For 6 crystals of space group Pm that contain selenium, the band gap and lattice parameter b were calculated with WC using SIESTA, and the results are gathered in the following table.

\begin{tabular}{lrr}
\hline
crystal & band gap (eV) & b (Å) \\
\hline
MgZn2CdTe3Se & 1.0 & 4.37 \\
Cd4TeSeS2 & 0.4 & 4.29 \\
Mg3CdSe2S2 & 2.0 & 4.19 \\
ZnCd3Se2S2 & 0.9 & 4.16 \\
TaWTe3Se & 0.0 & 3.47 \\
Ta2W2Te6SeS & 0.0 & 3.44 \\
\hline
\end{tabular}

The band gap and the lattice parameter b broadly move together in this set, so that crystals with a larger band gap mostly show a larger lattice parameter b as well. Mg3CdSe2S2 runs against this tendency: its band gap of 2.0 eV is larger than that of MgZn2CdTe3Se (1.0 eV), yet its lattice parameter b, 4.19 Å, is smaller than the 4.37 Å found for MgZn2CdTe3Se.

It should be kept in mind that such calculations do not establish whether every one of these crystals can be synthesised, and some are known only as hypothetical structures.